Crystals of space group P4/mmm and their formation energy and mean nearest-neighbour distance

The table lists the formation energy and mean nearest-neighbour distance of 11 crystals of space group P4/mmm, calculated with LDA in CP2K 2026.2.

| crystal | formation energy (eV/atom) | mean nearest-neighbour distance (Å) |
|---|---|---|
| Al2CoCu | -0.447 | 2.449 |
| HgPbF6 | -1.720 | 2.086 |
| Mg4P2Se | -0.462 | 2.623 |
| LaSnPb2 | -0.550 | 3.383 |
| CaZr2PbO6 | -3.074 | 2.200 |
| Zn3InSe3S | -0.475 | 2.630 |
| GaInSe2 | -0.425 | 2.797 |
| LaSn2Pb | -0.557 | 3.359 |
| CaPb | -0.674 | 3.326 |
| SnPb3Se4 | -0.482 | 2.973 |
| Cs2GeSnCl6 | -1.574 | 2.818 |

The formation energy is highest for GaInSe2 and lowest for CaZr2PbO6. For these crystals, knowing the formation energy says little about the mean nearest-neighbour distance. For the 4 crystals that contain selenium, the mean formation energy is -0.461 eV/atom. The remaining crystals average -1.228 eV/atom.